Using VASP and the PBEsol method, we computed the formation energy and volume per atom for 15 crystals of space group P-6m2, and the table gathers them in one place.

| crystal | formation energy (eV/atom) | volume per atom (Å³) |
|---|---|---|
| Sc2AgSnN4 | -0.626 | 13.660 |
| Fe6Si2GeSn3 | -0.139 | 15.013 |
| Hf2SO | -1.927 | 14.044 |
| Pd2BiSb | -0.381 | 21.169 |
| InCu9Sn2 | 0.276 | 14.812 |
| Sr2TlAsCl2 | -1.371 | 31.084 |
| V4Ge3SnH4 | -0.195 | 10.796 |
| RbIn6Au4 | -0.276 | 23.039 |
| MgGa2C2 | 0.799 | 13.439 |
| Sc3GaN4 | -1.506 | 12.672 |
| Al7Cu | 0.006 | 15.572 |
| NaLiS2 | -0.870 | 18.971 |
| Pd2Pt2SiGe | -0.382 | 14.428 |
| VMo2N3 | -0.838 | 9.358 |
| Sc7Ti | 0.043 | 22.565 |

The formation energy does not appear to follow the volume per atom in any clear way for this set of crystals. Of all the crystals in the table, Sr2TlAsCl2 has the largest volume per atom, at 31.084 Å³, and VMo2N3 has the smallest, at 9.358 Å³. If we separate the 3 crystals that contain nitrogen from the rest, the mean volume per atom comes to 11.897 Å³ for that group and 17.911 Å³ for the others.